### Calculated outward shift of the neighbours and maximum shift of a host atom for point defects in crystals that contain silicon

What follows is a table of outward shift of the neighbours and maximum shift of a host atom for 14 point defects in crystals that contain silicon, computed with PBEsol in VASP.

| crystal | crystal structure | defect | mean outward shift of neighbours (Å) | max. shift of a host atom (Å) |
|---|---|---|---|---|
| Si3Ge2SnN8 | Pm | Si vacancy (site 3 of 3), cell of 27 atoms | 0.00 | 0.312 |
| NiSi3P4 | Fmm2 | P-on-Ni antisite, +0.75% biaxial strain in the (110) plane, cell of 32 atoms | 0.19 | 0.955 |
| SiO2 | P6_322 | O vacancy (site 1 of 2), cell of 35 atoms | -0.31 | 0.633 |
| RuMo3Si8 | Cmmm | Mo vacancy (site 1 of 2), cell of 23 atoms | -0.12 | 0.179 |
| CoNi3Si8 | I4/mmm | Co-on-Si antisite, cell of 24 atoms | 0.10 | 0.149 |
| Ru4Si3Ge | R3 | Si vacancy, cell of 31 atoms | -0.04 | 0.117 |
| Si2GeN4 | Cc | Si-on-Ge antisite, cell of 28 atoms | -0.09 | 0.091 |
| SiGeC | P3m1 | C-on-Ge antisite (next to 4 C), cell of 24 atoms | -0.36 | 0.385 |
| AlSiP3 | Pnma | Si vacancy, cell of 39 atoms | -0.13 | 0.233 |
| BaSi2 | P4_332 | Si vacancy, cell of 23 atoms | 0.04 | 0.495 |
| SiC | P3m1 | C vacancy (site 1 of 5), cell of 39 atoms | 0.03 | 0.060 |
| ZrBeSi | P6_3/mmc | Si vacancy, cell of 23 atoms | -0.11 | 0.113 |
| TiPd2WSi4 | P4/mmm | W vacancy, cell of 31 atoms | -0.06 | 0.087 |
| HfSi2GeO8 | I-4 | O vacancy (3-fold site), cell of 23 atoms | 0.69 | 0.699 |

There is no clear pattern linking the outward shift of the neighbours to the maximum shift of a host atom in these data. The maximum shift of a host atom is largest for the P-on-Ni antisite in NiSi3P4 (0.955 Å) and smallest for the C vacancy in SiC (0.060 Å).